## Ionisation energy, electron affinity and minimum direct gap for a set of films with (010) faces

Calculated with HSE06+D3(BJ) in VASP 6.6.1, the ionisation energy, electron affinity and minimum direct gap of 8 films with (010) faces are collected in the table below. All geometries come from an earlier relaxation with PBEsol.

```
crystal           crystal structure    film  ionisation energy (eV)  electron affinity (eV)  minimum direct gap (eV)
In3Sb2P(010)                   Imm2  20.1 Å                     4.9                    4.04                      0.9
BiSbTe2S(010)                    Cm   8.4 Å                     5.0                    4.00                      1.1
MgSnO2(010)                  P2_1/m   7.0 Å                     5.2                    2.49                      2.7
CdHg2Te3(010)                  Imm2   6.9 Å                     5.5                    3.81                      1.7
AlB3As2P2(010)                   Cm   6.8 Å                     5.6                    4.56                      1.4
Al2In3SbAs4(010)                 Cm   4.3 Å                     5.6                    3.38                      2.4
Mg4TeSe3(010)                    Cm  10.8 Å                     6.6                    3.13                      3.5
AlH3(010)                      Pnnm   3.7 Å                     6.9                    2.54                      4.4
```

Ionisation energy ranges from 4.9 eV for In3Sb2P(010) up to 6.9 eV for AlH3(010). Minimum direct gap and ionisation energy tend to rise together here, with some exceptions.

Compare MgSnO2(010) with AlB3As2P2(010). The minimum direct gap of MgSnO2(010) is larger (2.7 eV against 1.4 eV), yet its ionisation energy (5.2 eV) is lower than that of AlB3As2P2(010) (5.6 eV). Splitting the table, the 3 crystals that contain antimony average 5.2 eV in ionisation energy, while the remaining ones average 6.0 eV.